**Maximum atomic spin moment, maximum shift of a host atom, gap between filled and empty levels and outward shift of the neighbours in oxygen vacancies**

The following table contains calculated maximum atomic spin moment, maximum shift of a host atom, gap between filled and empty levels and outward shift of the neighbours for 7 oxygen vacancies. The calculations used PBEsol as implemented in VASP 6.6.1.

| crystal | crystal structure | defect | max. spin moment of an atom (μB) | max. shift of a host atom (Å) | gap between filled and empty levels (eV) | mean outward shift of neighbours (Å) |
|---|---|---|---|---|---|---|
| BaSr4O5 | Immm | O vacancy (site 3 of 3), cell of 29 atoms | 0.003 | 0.10 | 0.000 | 0.1 |
| Ta8Ag2O21 | C2/m | O vacancy (site 6 of 8), cell of 30 atoms | 0.446 | 0.21 | 0.000 | 0.2 |
| NiO | R-3m | O vacancy, cell of 27 atoms | 1.263 | 0.13 | 0.383 | -0.1 |
| NiP2O6 | P-31m | O vacancy, cell of 26 atoms | 1.628 | 0.11 | 0.246 | -0.1 |
| Fe3PO7 | R3m | O vacancy (3-fold site), cell of 32 atoms | 4.002 | 0.75 | 0.000 | 0.1 |
| Mg3MnO4 | Pm-3m | O vacancy (next to 4 Mg and 2 Mn), cell of 31 atoms | 4.244 | 0.12 | 0.874 | 0.0 |
| MnO | R-3m | O vacancy, cell of 27 atoms | 4.272 | 0.11 | 0.406 | -0.1 |

Where the maximum atomic spin moment is larger, the gap between filled and empty levels is mostly larger too. Although the O vacancy in Fe3PO7 has a larger maximum atomic spin moment than the O vacancy in NiO (4.002 μB and 1.263 μB), its gap between filled and empty levels of 0.000 eV is smaller than the 0.383 eV of the O vacancy in NiO.